## Films that contain germanium: mean nearest-neighbour distance and surface energy

We calculated the mean nearest-neighbour distance and surface energy for 9 films that contain germanium, using rigid-ion Morse in LAMMPS, and collected the results in the table that follows.

| crystal | crystal structure | film | mean nearest-neighbour distance (Å) | surface energy (J/m²) |
|---|---|---|---|---|
| Li4SiGeO6(010) | Cm | 9.5 Å | 1.7357 | 0.766 |
| SiGeO4(010) | Cmmm | 6.2 Å | 1.7436 | 1.679 |
| Li2GeO3(100) | Cmc2_1 | 14.5 Å | 1.7816 | 0.726 |
| GeSnO4(001) | I4_1/a | 8.2 Å | 1.7942 | 0.993 |
| ZnGeO3(11-20) | R3c | 7.5 Å | 1.8239 | 1.849 |
| GeO2(110) | rutile | 9.5 Å | 1.8282 | 1.968 |
| MgGeO3(10-11) | R-3 | 12.3 Å | 1.8408 | 1.930 |
| TiGeO4(010) | Cmmm | 16.3 Å | 1.8766 | 1.736 |
| ZrGeO4(010) | Cmmm | 13.5 Å | 1.9184 | 2.135 |

The mean nearest-neighbour distance and the surface energy go the same way on the whole, in that the larger the one, the higher the other, as a rule rather than without fail. The tendency does not hold for every pair. TiGeO4(010) has the larger mean nearest-neighbour distance (1.8766 Å against 1.8282 Å for GeO2(110)), yet its surface energy of 1.736 J/m² is lower than that of GeO2(110), at 1.968 J/m². Of all the crystals here, the surface energy is highest for ZrGeO4(010) (2.135 J/m²) and lowest for Li2GeO3(100) (0.726 J/m²).